Calculated phonon-limited electron mobility at 300 K, phonon-limited hole mobility at 300 K and Grüneisen parameter of crystals that contain sulfur

With Quantum ESPRESSO, the phonon-limited electron mobility at 300 K, phonon-limited hole mobility at 300 K and Grüneisen parameter were computed at the PBEsol level for 9 crystals that contain sulfur, which are collected in the following table. For the mobility, the bands were fitted to HSE06 in VASP, and the electron–phonon couplings come from a GGA in Quantum ESPRESSO.

```
crystal,electron mobility at 300 K (cm²/(V s)),hole mobility at 300 K (cm²/(V s)),Grüneisen parameter at 300 K
MgCdS2 (R3m),269.7,20,0.49
MgS (wurtzite),189.8,16,0.45
ZnCdSeS (P3m1),520.2,49,0.63
Zn2SeS (P-4m2),544.6,70,0.82
ZnBeS2 (P3m1),78.5,53,0.82
MgCdSeS (P3m1),271.2,17,0.42
Cd2SeS (P-4m2),538.9,43,0.45
BeS (zinc blende),571.3,152,0.80
ZnS (wurtzite),458.9,41,0.79
```

The 3 crystals that contain magnesium have a mean Grüneisen parameter of 0.45, the remaining ones a mean of 0.72. In general, a higher phonon-limited hole mobility at 300 K goes with a larger Grüneisen parameter in this table, although the relation does not hold for every pair. Against this tendency, the Grüneisen parameter of Cd2SeS (0.45) is smaller than that of MgCdS2 (0.49), even though the phonon-limited hole mobility at 300 K of Cd2SeS (43 cm²/(V s)) is higher than that of MgCdS2 (20 cm²/(V s)).